Calculated minimum direct gaps of crystals of space group P4/mmm

This table collects calculated minimum direct gaps for 12 crystals of space group P4/mmm, obtained with PBE in CP2K 2026.2. These calculations start from structures relaxed with another method, PBEsol. Unlike the other columns, the mean atomic mass comes directly from the formula, not from the calculations.

| crystal | minimum direct gap (eV) | mean atomic mass (u) |
|---|---|---|
| BaHf2SnO6 | 3.17 | 70.9 |
| BaSr2Hf3O9 | 4.14 | 66.1 |
| LuTaGe2O6 | 0.19 | 59.7 |
| Ba2ScNbO6 | 0.69 | 50.9 |
| BaSr2Zr3O9 | 3.58 | 48.7 |
| Sr2YNbO6 | 0.30 | 45.3 |
| LuYAl2O6 | 3.66 | 41.4 |
| Sc2InN3 | 0.35 | 41.1 |
| Sr2ScNbO6 | 0.97 | 40.9 |
| BaSr2Ti3O9 | 2.11 | 40.0 |
| BaCaTi2O6 | 2.10 | 36.9 |
| ZrTiO4 | 1.51 | 33.8 |

The largest minimum direct gap in the table belongs to BaSr2Hf3O9 (4.14 eV), the smallest to LuTaGe2O6 (0.19 eV). The data give no sign of a clear connection between minimum direct gap and mean atomic mass. In the series BaSr2Ti3O9 2.11 eV, BaSr2Zr3O9 3.58 eV, BaSr2Hf3O9 4.14 eV, one element moves down its group, and the minimum direct gap rises at each step.